Calculated values of energy above the bulk and minimum direct gap are given below for 13 sheets that contain antimony. All calculations used rev-vdW-DF2 and were run in Quantum ESPRESSO.

```
crystal             form  energy above the bulk (J/m²)  minimum direct gap (eV)
LiSbO2          4 layers                         0.237                    1.478
SiPbSbAs    single layer                         0.186                    0.892
SnBiSbSe4   single layer                         0.332                    0.858
Ge2BiSbS5   single layer                         0.308                    0.837
AlGe2SbSe5  single layer                         0.354                    0.824
Ge2BiSbSe5  single layer                         0.317                    0.803
InGeSbTe4   single layer                         0.374                    0.723
Bi2Sb2Te5S      2 layers                         0.341                    0.490
ScGeSbTe4   single layer                         0.333                    0.452
Sb2TeSe2        2 layers                         0.387                    0.426
Sb4Te5Se        2 layers                         0.357                    0.401
PbSb2Te4        2 layers                         0.364                    0.399
BiSbTe3         3 layers                         0.345                    0.364
```

- The minimum direct gap ranges from 0.364 eV for BiSbTe3 to 1.478 eV for LiSbO2.
- There is a general tendency for the energy above the bulk to be lower where the minimum direct gap is larger.
- This does not hold for every pair. InGeSbTe4 has the larger minimum direct gap (0.723 eV against 0.364 eV for BiSbTe3), yet its energy above the bulk is higher: 0.374 J/m² against 0.345 J/m².
- Averaged over the 7 crystals that contain tellurium, the minimum direct gap is 0.465 eV. For the others the mean is 0.949 eV.